We calculate the substitution energy, distance to the site's neighbours, maximum gap near the Fermi level and change in volume per atom of 7 point defects in crystals that contain titanium with r2SCAN+D3(BJ), using VASP, and collect the results in the table below.

| crystal | crystal structure | defect | substitution energy (eV) | mean distance to neighbours (Å) | max. gap near the Fermi level (eV) | change in volume (%) |
|---|---|---|---|---|---|---|
| ZrTiSeS3 | P3m1 | I-doped, cell of 24 atoms | 0.05 | 2.8418 | 0.443 | 2.3 |
| ZrTiSe2S2 | P3m1 | Br-doped, cell of 24 atoms | -0.21 | 2.7068 | 0.313 | 1.6 |
| HfTiS4 | P3m1 | In-doped, cell of 24 atoms | 3.74 | 2.5901 | 0.738 | 1.5 |
| TiS3 | P2_1/m | Hf-doped, cell of 32 atoms | -0.91 | 2.5904 | 0.601 | 1.4 |
| TiSnSeS3 | P3m1 | Zr-doped, cell of 36 atoms | -0.89 | 2.6115 | 0.203 | 1.3 |
| TiSn2S6 | P-3m1 | Zr-doped, cell of 36 atoms | -3.18 | 2.5638 | 0.710 | 0.1 |
| TiSnSe2S2 | P3m1 | Ta-doped, cell of 24 atoms | 1.06 | 2.5369 | 0.340 | -0.1 |

- Sorting by distance to the site's neighbours, we find that the change in volume per atom mostly rises along with it.
- Zr-doped TiSnSeS3 departs from this tendency. Its distance to the site's neighbours is larger than that of In-doped HfTiS4 (2.6115 Å against 2.5901 Å), but its change in volume per atom is smaller (1.3 % against 1.5 %).
- The change in volume per atom spans from -0.1 % for Ta-doped TiSnSe2S2 to 2.3 % for I-doped ZrTiSeS3.

Each defect is neutral, and its energy takes the pure elements as the source and sink of the exchanged atoms.